**Calculated band gaps for crystals that contain gallium**

Here you will find calculated values of the band gaps for 15 crystals that contain gallium. The calculations were done with optB86b-vdW in VASP 6.6.1. All crystal structures in this set come from an earlier relaxation with r2SCAN. The mean atomic mass needs no calculation. It is given by the formula of each crystal.

| crystal | structure | mean atomic mass (u) | band gap (eV) |
|---|---|---|---|
| Ga2Ag9Sn | P-3m1 | 102 | 0.00 |
| GaCu2Ag4Sn | Amm2 | 93 | 0.00 |
| LiGa2Ir | Heusler | 85 | 0.00 |
| Ga3In3Sb2As2P2 | Pmm2 | 84 | 0.00 |
| AlGa2SbAs2 | Imm2 | 73 | 0.38 |
| Ga7Ge5 | Cm | 71 | 0.00 |
| GaMo2C | P6_3/mmc | 68 | 0.00 |
| ZnAlGaSe4 | I-4 | 68 | 1.93 |
| Mg2GaAgSe4 | Pmn2_1 | 68 | 1.49 |
| Ga3AlAs4 | R3m | 67 | 0.62 |
| Ga2TeS2 | I4_1md | 66 | 2.08 |
| Ga3As2P | Cmc2_1 | 65 | 0.85 |
| AlGa3P4 | R3m | 45 | 1.56 |
| ScAlGa2N4 | P3m1 | 33 | 2.60 |
| Sc3Al3GaB5N12 | P31m | 21 | 2.17 |

- In most cases, a crystal whose mean atomic mass is higher has a band gap that is smaller, although there are exceptions.
- AlGa2SbAs2 and GaMo2C go against this tendency. The mean atomic mass of AlGa2SbAs2 (73 u) is higher than that of GaMo2C (68 u), yet its band gap (0.38 eV) is larger than the band gap of GaMo2C (0.00 eV).
- The 6 crystals that contain aluminium have a mean band gap of 1.54 eV, and the others one of 0.49 eV.
- ZnAlGaSe4 and Ga3AlAs4 are a useful pair to compare. Their mean atomic mass is nearly equal, 68 u and 67 u, while the band gap differs clearly, 1.93 eV and 0.62 eV.